# Table: effective hole mass and band gap of crystals of space group Cm

The table below gives the effective hole mass and band gap of 9 crystals of space group Cm, all calculated with LDA in CP2K.

```
crystal       hole mass (mₑ)  band gap (eV)
Si5PbC6                 0.64           0.96
Ga3AlN4                 0.51           2.52
Al3AsP2                 0.41           1.73
AlGaIn4Se3S3            0.38           1.27
Al5GaSb2P4              0.28           0.63
Al4SbAs3                0.23           1.09
Zn5HgTe6                0.16           0.96
In4Se3S                 0.12           0.33
Cd5HgTe6                0.09           0.42
```

The band gap ranges from 0.33 eV for In4Se3S up to 2.52 eV for Ga3AlN4. On the whole, crystals with a larger effective hole mass also have a larger band gap, though not without exceptions. Si5PbC6 goes against this: its effective hole mass is larger than that of AlGaIn4Se3S3 (0.64 mₑ against 0.38 mₑ), yet its band gap is smaller (0.96 eV against 1.27 eV). Split the table into the 5 crystals that contain aluminium and the rest, and the mean band gap is 1.45 eV in the first group and 0.67 eV in the second.